**Table of density, volume per atom and minimum optical phonon frequency for crystals of space group Cmmm**

The table below lists the density, volume per atom and minimum optical phonon frequency of 12 crystals of space group Cmmm. I calculated all values with PET-MAD-S 1.6 in UPET 0.3.1.

```
crystal	density (g/cm³)	volume per atom (Å³)	min. optical phonon at Γ (cm⁻¹)
ZrNbSi2N4	5.7	10.7	-453.4
VGaO4	5.2	9.8	-380.3
Li3SbTe4	5.3	25.6	39.4
La3Si7	4.6	22.0	-196.4
MoTe2O9	4.7	14.6	-393.1
Al3Cu2Ir	8.5	13.1	13.8
Ta2CuAgS6	6.0	20.0	-118.6
La3Pb7	10.0	31.0	25.5
ZnHg3Te4	8.9	27.5	-45.6
TiRe	12.8	15.2	200.7
Hg4Te3S	9.1	27.6	-39.5
MoTe2S9	3.2	28.0	-288.5
```

On the whole, the density is higher where the minimum optical phonon frequency is higher, though not in every case. The tendency does not hold for Li3SbTe4 and ZnHg3Te4. The minimum optical phonon frequency of Li3SbTe4 is 39.4 cm⁻¹ and that of ZnHg3Te4 is -45.6 cm⁻¹, but the density of Li3SbTe4, 5.3 g/cm³, is lower than the 8.9 g/cm³ of ZnHg3Te4. The tendency is likewise broken by La3Si7 and ZrNbSi2N4: the minimum optical phonon frequency is higher for La3Si7 (-196.4 cm⁻¹) than for ZrNbSi2N4 (-453.4 cm⁻¹), but the density is lower for La3Si7 (4.6 g/cm³) than for ZrNbSi2N4 (5.7 g/cm³). In the table below I list a negative frequency wherever the calculation gave an imaginary one. An imaginary frequency means that the structure is not stable in this form.